Calculated values of lattice parameter a, formation energy and density for crystals of the CsCl type

For 15 crystals of the CsCl type, I calculated the lattice parameter a, formation energy and density with MACE-MPA-0 as implemented in MACE. The results are collected in the following table. Unlike the other columns, the mean atomic mass was not calculated but obtained from the formula.

| crystal | mean atomic mass (u) | a (Å) | formation energy (eV/atom) | density (g/cm³) |
|---|---|---|---|---|
| TiFe | 51.86 | 2.9554 | −0.41 | 6.671 |
| CoNi | 58.81 | 2.8119 | 0.15 | 8.785 |
| MgPd | 65.36 | 3.1793 | −0.74 | 6.755 |
| ScAg | 76.41 | 3.4451 | −0.29 | 6.206 |
| CoRh | 80.92 | 2.9618 | 0.18 | 10.344 |
| TiIn | 81.34 | 3.3887 | −0.02 | 6.942 |
| CoPd | 82.68 | 3.0138 | 0.18 | 10.030 |
| NbRu | 96.99 | 3.1838 | −0.16 | 9.980 |
| ZrRh | 97.07 | 3.3038 | −0.76 | 8.939 |
| BaCu | 100.44 | 3.9654 | 0.06 | 5.349 |
| CoW | 121.39 | 2.9772 | 0.31 | 15.276 |
| TiPt | 121.47 | 3.1832 | −0.79 | 12.507 |
| LaHg | 169.75 | 3.9203 | −0.51 | 9.357 |
| DyBi | 185.74 | 3.8935 | −0.60 | 10.451 |
| PtBi | 202.03 | 3.5182 | −0.04 | 15.408 |

- The lowest density in this set is that of BaCu (5.349 g/cm³), and the highest is that of PtBi (15.408 g/cm³).
- Crystals with a higher mean atomic mass tend to have a higher density as well, although the trend is not without exceptions.
- For BaCu and CoNi, the trend is reversed: BaCu has the higher mean atomic mass of the two (100.44 u and 58.81 u), but the density of BaCu (5.349 g/cm³) is lower than that of CoNi (8.785 g/cm³).
- The lower density of BaCu compared with CoNi comes from its volume per atom, 31.2 Å³ against 11.1 Å³. This outweighs the heavier atoms of BaCu.
- Another exception concerns ZrRh and CoRh. Although the mean atomic mass of ZrRh is higher (97.07 u compared with 80.92 u), its density (8.939 g/cm³) is lower than that of CoRh (10.344 g/cm³).
- Although the atoms of ZrRh are heavier on average, it is the less dense of the two because they take up more room: 18.0 Å³ per atom against 13.0 Å³ for CoRh.